Computed density, formation energy and minimum direct gap across crystals that contain oxygen

This table summarizes density, formation energy and minimum direct gap of 10 crystals that contain oxygen, as computed at the LAK level with VASP 6.6.1.

| crystal | density (g/cm³) | formation energy (eV/atom) | minimum direct gap (eV) |
|---|---|---|---|
| CsLiSO (P3m1) | 3.004 | -1.1024 | 1.2 |
| Mg2Bi2O7 (C2/m) | 5.838 | -1.5415 | 1.0 |
| TiPbSO2 (P4/mmm) | 6.684 | -2.0049 | 0.7 |
| TiSnPb2O6 (P4/mmm) | 8.543 | -2.1885 | 2.4 |
| Na2MoO4 (spinel) | 3.715 | -2.3740 | 4.9 |
| ZrAl2PbO6 (R32) | 6.953 | -2.8340 | 3.2 |
| SiO2 (P6_422) | 2.447 | -3.0581 | 6.2 |
| Ca2ZrTiO6 (Fm-3m) | 4.062 | -3.4318 | 3.1 |
| SrZrO3 (cubic perovskite) | 5.174 | -3.6132 | 4.4 |
| BaSrZrHfO6 (F-43m) | 6.684 | -3.6952 | 4.1 |

The data show a tendency for formation energy to be lower where minimum direct gap is larger. An exception is Na2MoO4, whose minimum direct gap of 4.9 eV exceeds that of Ca2ZrTiO6 (3.1 eV), yet whose formation energy (-2.3740 eV/atom) is higher than that of Ca2ZrTiO6 (-3.4318 eV/atom). Across the set, formation energy spans -3.6952 eV/atom (BaSrZrHfO6) to -1.1024 eV/atom (CsLiSO). Crystals that contain zirconium (4 in total) have a mean formation energy of -3.3935 eV/atom, against -2.0449 eV/atom for the others.